## The density of states near the Fermi level, outward shift of the neighbours and maximum shift of a host atom of point defects in crystals that contain platinum

Calculations with r2SCAN, carried out in VASP 6.6.1, provide the density of states near the Fermi level, outward shift of the neighbours and maximum shift of a host atom of the 8 point defects in crystals that contain platinum listed in the table below.

```
crystal    crystal structure                                               defect  DOS within 0.4 eV of the Fermi level (states/eV per atom)  mean outward shift of neighbours (Å)  max. shift of a host atom (Å)
Zn2Pt           antifluorite                         Zn vacancy, cell of 23 atoms                                                       0.28                                -0.017                           0.02
Cu3Pt             Cu3Au type                         Cu vacancy, cell of 31 atoms                                                       0.47                                -0.022                           0.03
Al3NiPtRh               P4mm                         Ni vacancy, cell of 23 atoms                                                       0.36                                -0.040                           0.04
Pt4SiGe                 C2/m                  Pt-on-Ge antisite, cell of 24 atoms                                                       0.38                                 0.081                           0.11
LiCdPtSn               F-43m                  Sn-on-Pt antisite, cell of 32 atoms                                                       0.24                                 0.149                           0.28
CoNiPtSi6               P3m1                         Pt vacancy, cell of 35 atoms                                                       0.22                                -0.217                           0.30
YInPt                  P-62m  Pt vacancy (next to 6 In and 3 Y), cell of 26 atoms                                                       0.54                                -0.077                           0.32
ZrPtSi2               Pmc2_1                  Pt-on-Zr antisite, cell of 32 atoms                                                       0.41                                -0.068                           1.14
```

The density of states near the Fermi level ranges from 0.22 states/eV per atom for the Pt vacancy in CoNiPtSi6 to 0.54 states/eV per atom for the Pt vacancy in YInPt. There is no evident relation in this table between the outward shift of the neighbours of a crystal and its density of states near the Fermi level.